Listed are 17 crystals that contain aluminium with their effective hole mass and band gap, as calculated in SIESTA with AM05. The structures used here came from an earlier relaxation with PBE. The mean atomic mass needed no calculation beyond the formula.

| crystal | hole mass (mₑ) | mean atomic mass (u) | band gap (eV) |
|---|---|---|---|
| Al2GaSb3 (Imm2) | 0.12 | 81.5 | 0.8 |
| Al4GaSb5 (I-4) | 0.14 | 78.6 | 1.0 |
| Al4Ga3As6P (Cm) | 0.18 | 57.0 | 1.3 |
| Al4GaAs5 (I-4) | 0.19 | 55.2 | 1.5 |
| Al2Ga2AsP3 (Pm) | 0.24 | 45.2 | 1.4 |
| AlGa2In3N6 (Cm) | 0.24 | 49.6 | 0.6 |
| Al2Ga2AsP3 (Amm2) | 0.24 | 45.2 | 1.4 |
| Al4As3P (P-43m) | 0.25 | 45.5 | 1.4 |
| Al4SbAs2P (R3m) | 0.26 | 51.3 | 0.5 |
| Al3B2As3P2 (R3m) | 0.29 | 38.9 | 0.7 |
| AlGaInN3 (P3m1) | 0.52 | 42.3 | 0.9 |
| Al2GaBN4 (Pm) | 0.59 | 23.8 | 3.3 |
| GaAlN2 (P3m1) | 0.60 | 31.2 | 2.7 |
| Sc3AlGa2N6 (Cm) | 0.81 | 32.1 | 2.4 |
| LaLuAl2O6 (R32) | 0.94 | 46.4 | 4.9 |
| LaLuAl2O6 (I-42m) | 1.07 | 46.4 | 3.8 |
| Sc3Al2BN6 (P3m1) | 1.80 | 23.6 | 2.7 |

- The largest effective hole mass was found for Sc3Al2BN6, at 1.80 mₑ. The smallest effective hole mass was that of Al2GaSb3, at 0.12 mₑ.
- Where the mean atomic mass was higher, the effective hole mass was mostly smaller.
- The comparison of LaLuAl2O6 (I-42m) with Al3B2As3P2 ran the other way. With 46.4 u against 38.9 u, LaLuAl2O6 (I-42m) had the higher mean atomic mass, yet its effective hole mass of 1.07 mₑ was larger than the 0.29 mₑ of Al3B2As3P2.